Computed formation energy and lattice parameter a of crystals of space group Pmm2 that contain silicon

Let's look at 8 crystals of space group Pmm2 that contain silicon. We use SIESTA with revPBE to calculate their formation energy and lattice parameter a, and the table sums them up.

| crystal | formation energy (eV/atom) | a (Å) |
|---|---|---|
| Zr3HfTi4Si8 | −0.50 | 3.798 |
| Zr3Ti4NbSi8 | −0.48 | 3.765 |
| Zr3Ti4TaSi8 | −0.47 | 3.764 |
| Zr3Ti4VSi8 | −0.46 | 3.750 |
| Zr3Ti4MoSi8 | −0.44 | 3.748 |
| Ti2W2Si3Ge | −0.22 | 3.092 |
| TaWSiN | −0.19 | 2.829 |
| WMoSiN | −0.10 | 2.827 |

The lattice parameter a runs from 2.827 Å for WMoSiN up to 3.798 Å for Zr3HfTi4Si8. Ranking by lattice parameter a and ranking by formation energy give mirror-image lists, without a single exception. The 5 crystals that contain zirconium have a mean lattice parameter a of 3.765 Å, and the others have one of 2.916 Å.